## Crystals of three elements: computed volume per atom and density

Calculations with PBE in the unnamed plane-wave code were carried out for 15 crystals of three elements, and the resulting volume per atom and density are collected in the table. The mean atomic mass in the table is not a result of the calculations but follows directly from the formula.

| crystal | volume per atom (Å³) | density (g/cm³) | mean atomic mass (u) |
|---|---|---|---|
| ZrSiO (P4/nmm) | 13.4 | 5.6 | 45 |
| HfSiO4 (I-42m) | 10.8 | 6.9 | 45 |
| Ta3AlN4 (P4/mmm) | 10.4 | 12.5 | 78 |
| SrVO3 (cubic perovskite) | 11.5 | 5.4 | 37 |
| Mg2ZrH6 (Fm-3m) | 11.0 | 2.4 | 16 |
| MoSiB4 (Cmmm) | 10.3 | 4.5 | 28 |
| In2CdO2 (Ibam) | 20.1 | 6.2 | 75 |
| Mg3ZrN2 (C2/m) | 16.3 | 3.3 | 32 |
| SrPtB3 (cubic perovskite) | 18.7 | 5.6 | 63 |
| Al3WB2 (Amm2) | 11.8 | 6.7 | 48 |
| HfB3N (Pm-3m) | 9.4 | 7.9 | 45 |
| NaVP (P4/mmm) | 22.4 | 2.6 | 35 |
| ZrSi3O8 (C2) | 18.3 | 2.3 | 25 |
| Nb2SnSe (P6/mmm) | 26.9 | 5.9 | 96 |
| SnPb2Se3 (Cmcm) | 29.5 | 7.2 | 128 |

The highest density in the table is found for Ta3AlN4 (12.5 g/cm³), and the lowest density for ZrSi3O8 (2.3 g/cm³). Mean atomic mass and density follow each other loosely: the crystals with a higher mean atomic mass are mostly those with a higher density. An exception is found for Nb2SnSe and HfB3N: Nb2SnSe has the higher mean atomic mass of the two (96 u against 45 u), yet its density is lower (5.9 g/cm³ against 7.9 g/cm³). For Nb2SnSe, the mean atomic mass is higher than for HfB3N, yet the density is lower. This follows from the volumes per atom, 26.9 Å³ for Nb2SnSe against 9.4 Å³ for HfB3N: density is mean atomic mass divided by volume per atom, and the volume ratio exceeds the mass ratio. The mean density is 3.4 g/cm³ for the 4 crystals that contain zirconium and 6.5 g/cm³ for all others in the table.